**Calculated density of states near the Fermi level and work function for films with (100) faces**

Each of the 11 films with (100) faces in the table was calculated with LDA in CP2K 2026.2, and the table gives the resulting density of states near the Fermi level and work function. The geometries of the crystals come from an earlier relaxation with PBEsol.

| crystal | crystal structure | film | DOS within 0.2 eV of the Fermi level (states/eV per atom) | work function (eV) |
|---|---|---|---|---|
| Zr3Ga2(100) | P4/mbm | 7.3 Å | 1.42 | 4.01 |
| ZrAg(100) | P4/nmm | 5.2 Å | 0.93 | 3.86 |
| TiCoSi(100) | Pnma | 12.1 Å | 0.92 | 4.93 |
| YCu2(100) | Imma | 4.2 Å | 0.84 | 3.97 |
| ZrVNi4(100) | C2/m | 15.5 Å | 0.74 | 4.93 |
| MnP(100) | Pnma | 5.1 Å | 0.74 | 4.90 |
| TiSi2(100) | Fddd | 3.6 Å | 0.66 | 4.11 |
| Ti2Mo2CN3(100) | Imm2 | 4.3 Å | 0.66 | 4.28 |
| TiNiSi2(100) | Pmn2_1 | 3.8 Å | 0.62 | 4.70 |
| ZrTiSi2(100) | Pmn2_1 | 5.5 Å | 0.55 | 4.13 |
| ZrTi5N6(100) | C2/m | 12.8 Å | 0.41 | 3.43 |

In density of states near the Fermi level, the table spans from ZrTi5N6(100), at 0.41 states/eV per atom, up to Zr3Ga2(100), at 1.42 states/eV per atom. Sorting the crystals by density of states near the Fermi level does not bring any clear order into their work functions.